For 6 crystals of three elements, the density and band gap given here were calculated with LAK, using VASP.

```
crystal   structure  density (g/cm³)  band gap (eV)
Rb2SnBr6      Fm-3m              4.2            1.8
AgNO3          R-3c              4.2            2.1
CaMgTe4      P2_1/c              4.6            1.9
GeSn2N4      P2_1/m              5.6            1.1
CaIrO3         Cmcm              7.9            0.0
PdIrSi2      Pmc2_1              9.9            0.0
```

In general, a higher density goes together with a smaller band gap in this set, although the relation is not strict. CaMgTe4 and Rb2SnBr6 illustrate that the relation is not strict: CaMgTe4 has the higher density of the two (4.6 g/cm³ against 4.2 g/cm³), yet the larger band gap (1.9 eV against 1.8 eV).